Calculated values of volume per atom and density: elemental crystals

Listed here are 9 elemental crystals together with their volume per atom and density, as calculated in the unnamed plane-wave code at the PBE level.

```json
[
  {"crystal": "Ta", "structure": "Fmmm", "volume per atom (Å³)": 18.4, "density (g/cm³)": 16.364},
  {"crystal": "Co", "structure": "P6_3/mmc", "volume per atom (Å³)": 10.7, "density (g/cm³)": 9.129},
  {"crystal": "Zr", "structure": "Ibam", "volume per atom (Å³)": 23.4, "density (g/cm³)": 6.467},
  {"crystal": "Zr", "structure": "Pm-3m", "volume per atom (Å³)": 26.5, "density (g/cm³)": 5.718},
  {"crystal": "As", "structure": "Pa-3", "volume per atom (Å³)": 22.5, "density (g/cm³)": 5.529},
  {"crystal": "Sn", "structure": "P6_122", "volume per atom (Å³)": 36.0, "density (g/cm³)": 5.479},
  {"crystal": "Sb", "structure": "P-3m1", "volume per atom (Å³)": 38.0, "density (g/cm³)": 5.321},
  {"crystal": "S", "structure": "P4_332", "volume per atom (Å³)": 18.6, "density (g/cm³)": 2.859},
  {"crystal": "P", "structure": "R32", "volume per atom (Å³)": 18.2, "density (g/cm³)": 2.821}
]
```

In this table there is no clear relation between the volume per atom and the density. The density follows from the mean atomic mass over the volume per atom. For mass in u and volume in Å³, the factor 1.6605 converts the result to g/cm³.

With nearly identical volume per atom (18.4 Å³ for Ta, 18.2 Å³ for P), the two crystals still show a clear difference in density: 16.364 g/cm³ and 2.821 g/cm³ respectively. Sb has the largest volume per atom in the table, at 38.0 Å³, while Co has the smallest, at 10.7 Å³.